We look at the minimum direct gaps of 13 crystals of space group R3m. The numbers are calculated, not measured. The method is HSE06, and the program is VASP 6.6.1. These calculations use structures that were relaxed with LDA. Unlike the other columns, the mean atomic mass is not computed. It is taken from the formula.

| crystal | minimum direct gap (eV) | mean atomic mass (u) |
|---|---|---|
| Al3Ga2P5 | 2.966 | 37.5 |
| K2TaNbO6 | 3.591 | 44.8 |
| Al3Ga2As5 | 2.144 | 59.5 |
| AlAgSeS | 0.472 | 61.5 |
| GaAlAs2 | 1.881 | 61.6 |
| MgCdSeS | 2.863 | 61.9 |
| Al2SbAs | 1.371 | 62.7 |
| ZrTiPb2O6 | 4.235 | 64.9 |
| NaYAsBr | 2.887 | 66.7 |
| AlGaSbAs | 1.239 | 73.3 |
| Al3Ga2Sb5 | 1.411 | 82.9 |
| Al2BiSb | 1.168 | 96.2 |
| Cs2Tl2Br3F3 | 3.189 | 97.1 |

The largest minimum direct gap in the table is that of ZrTiPb2O6. The smallest is that of AlAgSeS. The mean atomic mass and the minimum direct gap show no clear relation in this table. Down one group, in the series Al3Ga2P5 2.966 eV, Al3Ga2As5 2.144 eV, Al3Ga2Sb5 1.411 eV, the minimum direct gap decreases steadily. Consider the 8 crystals that contain aluminium. Their minimum direct gap averages 1.582 eV. For all other crystals, the average is 3.353 eV. For Al2BiSb and Cs2Tl2Br3F3, the mean atomic mass nearly matches, at 96.2 u and 97.1 u. The minimum direct gap clearly does not, at 1.168 eV and 3.189 eV.